## Band gap and ionisation energy in films with (110) faces that contain oxygen, computed values

Here you find calculated band gap and ionisation energy for 9 films with (110) faces that contain oxygen. The method is HSE06@PBE, and the program is GPAW. The structures used here come from an earlier relaxation with r2SCAN, which is another method.

\begin{tabular}{lrrrr}
\hline
crystal & crystal structure & film & band gap (eV) & ionisation energy (eV) \\
\hline
Zn2CdO3(110) & Cmc2\_1 & 10.1 Å & 2.28 & 7.1 \\
TaRhO4(110) & I4\_1md & 4.7 Å & 2.71 & 8.3 \\
Nb2O5(110) & C2/m & 3.7 Å & 4.54 & 7.9 \\
NaNO2(110) & Imm2 & 15.2 Å & 4.36 & 7.0 \\
BSbO4(110) & I4\_1/amd & 4.4 Å & 3.24 & 9.4 \\
SnSiO4(110) & C222\_1 & 10.2 Å & 4.34 & 9.7 \\
Ag4WO4(110) & I4/mmm & 9.9 Å & 1.13 & 5.1 \\
ZrO2(110) & I4\_1/amd & 4.2 Å & 4.70 & 6.5 \\
Si2N2O(110) & Cmc2\_1 & 14.2 Å & 5.27 & 7.7 \\
\hline
\end{tabular}

Of all crystals in the table, Si2N2O(110) has the largest band gap (5.27 eV). Ag4WO4(110) has the smallest band gap (1.13 eV). The ionisation energy does not tell you much about the band gap here. We see no clear trend. Zn2CdO3(110) and NaNO2(110) have almost the same ionisation energy, 7.1 eV and 7.0 eV. Their band gap differs clearly: 2.28 eV for Zn2CdO3(110), 4.36 eV for NaNO2(110).